## Summary of maximum gap near the Fermi level and distance to the site's neighbours for point defects in crystals that contain germanium

Listed here are 9 point defects in crystals that contain germanium with their maximum gap near the Fermi level and distance to the site's neighbours, all calculated at the PBEsol level using VASP 6.6.1.

```
crystal     crystal structure                      defect  max. gap near the Fermi level (eV)  mean distance to neighbours (Å)
GeSn3O8                  Pmmm  Bi-doped, cell of 24 atoms                               1.056                           2.1697
Si5GeN8                   I-4  Hf-doped, cell of 28 atoms                               3.173                           2.0141
GeSiC2                  P-4m2   N-doped, cell of 32 atoms                               1.119                           1.9317
Zr3SiGe2N8               Imm2  Bi-doped, cell of 28 atoms                               0.629                           2.3355
ZrHfGe2O8                P422   Y-doped, cell of 48 atoms                               3.658                           2.3092
Si2GeC                  I-42d   P-doped, cell of 32 atoms                               0.214                           2.3263
SiGe                      R3m                     4.76% P                               0.272                           2.3569
Ge3N4                   I-43d   S-doped, cell of 28 atoms                               1.189                           2.2455
Si3GeO8                    C2  Al-doped, cell of 24 atoms                               4.527                           1.7371
```

Crystals with a larger maximum gap near the Fermi level tend to have a smaller distance to the site's neighbours. Not every pair fits. Y-doped ZrHfGe2O8 has a maximum gap near the Fermi level of 3.658 eV and N-doped GeSiC2 one of 1.119 eV, yet the distance to the site's neighbours of Y-doped ZrHfGe2O8 (2.3092 Å) is larger than that of N-doped GeSiC2 (1.9317 Å).